For 9 crystals of three elements, the maximum zone-centre phonon frequency without LO shift and phonon-limited resistivity at 300 K were calculated in the unnamed code with PBEsol. The results are tabulated here.

```
crystal            max. phonon at Γ, no LO shift (cm⁻¹)  resistivity from phonons at 300 K (μΩ cm)
TaWMo4 (Cmmm)                                       278                                        5.6
NbRhIr2 (P4/mmm)                                    206                                        7.8
Ir3Ru3W2 (P-6m2)                                    249                                       10.9
NbAl5Rh4 (P4/mmm)                                   405                                       12.2
Ti3Ru2Mo (P4/mmm)                                   348                                       12.6
TiGa2Ag (P4/mmm)                                    252                                       14.6
HfTi3C4 (P4/mmm)                                    696                                       18.4
HfCu2Si2 (I4/mmm)                                   541                                       25.4
PdW2B2 (Immm)                                       802                                       30.4
```

In most cases, the phonon-limited resistivity at 300 K is higher where the maximum zone-centre phonon frequency without LO shift is higher. TaWMo4 runs against this: its maximum zone-centre phonon frequency without LO shift is higher than that of Ir3Ru3W2 (278 cm⁻¹ against 249 cm⁻¹), yet its phonon-limited resistivity at 300 K is lower (5.6 μΩ cm against 10.9 μΩ cm).

NbAl5Rh4 compared with TiGa2Ag is an exception too. Although the maximum zone-centre phonon frequency without LO shift of NbAl5Rh4 is higher (405 cm⁻¹ against 252 cm⁻¹), its phonon-limited resistivity at 300 K is lower: 12.2 μΩ cm against 14.6 μΩ cm. NbRhIr2 sits at the bottom in maximum zone-centre phonon frequency without LO shift with 206 cm⁻¹. PdW2B2 sits at the top with 802 cm⁻¹.